For 13 crystals of space group I4/mmm I ran r2SCAN calculations in the unnamed plane-wave code to get the basal-plane phonon-limited resistivity at 300 K and mean nearest-neighbour distance. The values are in the table.

| crystal | basal-plane phonon-limited resistivity at 300 K (μΩ cm) | mean nearest-neighbour distance (Å) |
|---|---|---|
| Hf4CN2 | 40 | 2.240 |
| Ag3Pt | 3 | 2.856 |
| Ni3Sn | 10 | 2.583 |
| HfRu2Si2 | 27 | 2.484 |
| ScAu2 | 10 | 2.867 |
| Ta3W2 | 9 | 2.780 |
| W2Mo | 6 | 2.738 |
| Zr3C2N | 16 | 2.325 |
| BaRh2As2 | 37 | 2.643 |
| Ti3WC4 | 27 | 2.158 |
| AgPt3 | 20 | 2.804 |
| AgPt2 | 15 | 2.759 |
| SrGa4 | 15 | 2.732 |

The mean nearest-neighbour distance of ScAu2, 2.867 Å, is the largest mean nearest-neighbour distance here, while that of Ti3WC4, 2.158 Å, is the smallest mean nearest-neighbour distance. Where the mean nearest-neighbour distance is larger, the basal-plane phonon-limited resistivity at 300 K is usually lower. The rule is not strict. AgPt3 and Ni3Sn do not fit the trend: mean nearest-neighbour distance 2.804 Å against 2.583 Å, yet basal-plane phonon-limited resistivity at 300 K 20 μΩ cm against 10 μΩ cm, so the basal-plane phonon-limited resistivity at 300 K of AgPt3 is higher. The same kind of break shows up for BaRh2As2 and Zr3C2N. With 2.643 Å, BaRh2As2 has a larger mean nearest-neighbour distance than Zr3C2N with 2.325 Å, but BaRh2As2 ends up with the higher basal-plane phonon-limited resistivity at 300 K, 37 μΩ cm versus 16 μΩ cm.